## Calculated values: elastic constant C13 and elastic constant C12 of crystals of space group R-3m

Calculations with PET-OMat-S+D3(BJ), performed in UPET, provide the elastic constant C13 and elastic constant C12 of the 8 crystals of space group R-3m shown below.

| crystal | C13 (GPa) | C12 (GPa) |
|---|---|---|
| La2Se3 | 22 | 25.6 |
| MgSc2Se4 | 24 | 26.1 |
| Bi2Se3 | 26 | 24.5 |
| MgGeN2 | 28 | 97.8 |
| InP | 30 | 39.3 |
| GaP | 31 | 42.0 |
| BP | 37 | 66.6 |
| AlP | 38 | 52.5 |

In most cases, a crystal with a higher elastic constant C13 than another also has the higher elastic constant C12 of the two. The tendency does not hold for GaP and MgGeN2: GaP has the higher elastic constant C13 of the two, 31 GPa against 28 GPa, but its elastic constant C12, 42.0 GPa, is lower than that of MgGeN2, 97.8 GPa.